### Calculated lattice parameter a and band gap of crystals of space group I4/mcm that contain selenium

For 8 crystals of space group I4/mcm that contain selenium I have computed the lattice parameter a and band gap with PBE, using VASP. The results are collected in the table below.

| crystal | a (Å) | band gap (eV) |
|---|---|---|
| NaGaSe2 | 7.690 | 1.6 |
| InTlSe2 | 8.275 | 0.7 |
| GaTlSe2 | 8.224 | 0.6 |
| TlSe | 8.254 | 0.2 |
| MgPbSe2 | 7.583 | 0.2 |
| CaMnSe3 | 6.307 | 0.0 |
| CaOsSe3 | 6.336 | 0.0 |
| ZnSnSe2 | 7.201 | 0.0 |

By and large, band gap and lattice parameter a move in the same direction in this table. Consider NaGaSe2 and TlSe. The band gap is 1.6 eV for NaGaSe2 and 0.2 eV for TlSe, so NaGaSe2 has the larger band gap. Its lattice parameter a, however, is smaller: 7.690 Å, as against 8.254 Å. Averaged over the 3 crystals that contain thallium, the lattice parameter a is 8.251 Å. For the remaining crystals the mean is 7.023 Å. The lattice parameter a ranges from 6.307 Å for CaMnSe3 to 8.275 Å for InTlSe2.